### Volume per atom and maximum zone-centre phonon frequency without LO shift of crystals of the NiAs type

Here we have calculated the volume per atom and maximum zone-centre phonon frequency without LO shift for 11 crystals of the NiAs type, using PBEsol as the method and VASP 6.6.1 as the program, and collected the results in a table.

```
crystal	volume per atom (Å³)	max. phonon at Γ, no LO shift (cm⁻¹)
ZnSe	18.5	192
MnBi	21.8	216
PdSn	19.8	221
CrTe	20.9	226
CoPt	13.1	254
CdS	20.1	264
CrS	13.4	324
LiAu	18.0	351
AlAs	18.1	382
MoP	14.2	462
NiB	8.3	1017
```

Of all the crystals listed, MnBi has the largest volume per atom (21.8 Å³) and NiB the smallest (8.3 Å³). In most cases, the crystal with the higher maximum zone-centre phonon frequency without LO shift of a pair is also the one whose volume per atom is smaller, so one property tends to fall as the other rises. An exception can be found in AlAs and CoPt. With 382 cm⁻¹, AlAs has a higher maximum zone-centre phonon frequency without LO shift than CoPt with 254 cm⁻¹, yet its volume per atom (18.1 Å³) is larger than the volume per atom of CoPt (13.1 Å³).